Maximum atomic spin moment and gap between filled and empty levels for a set of point defects in crystals that contain germanium

Below are calculated values of maximum atomic spin moment and gap between filled and empty levels for 6 point defects in crystals that contain germanium. The calculations used PBE in GPAW 26.7.0. Before these calculations, each structure had been relaxed with LDA.

| crystal | crystal structure | defect | max. spin moment of an atom (μB) | gap between filled and empty levels (eV) |
|---|---|---|---|---|
| Si2GeN4 | Pm | Ge vacancy (site 2 of 2), cell of 27 atoms | 0.372 | 0.0 |
| Zn2GeSnO6 | R3 | 25% Li | 0.070 | 0.0 |
| Si3Ge3N8 | Pm | Ge vacancy (site 1 of 3), cell of 27 atoms | 0.353 | 0.0 |
| SiGeO4 | Pc | B-doped, cell of 24 atoms | 0.195 | 0.2 |
| Si9Ge3N16 | P1 | N vacancy (site 8 of 16), cell of 27 atoms | 0.162 | 0.4 |
| SiGeN2O | Cc | N interstitial, cell of 31 atoms | 0.326 | 1.4 |

These data show no clear trend of maximum atomic spin moment with gap between filled and empty levels.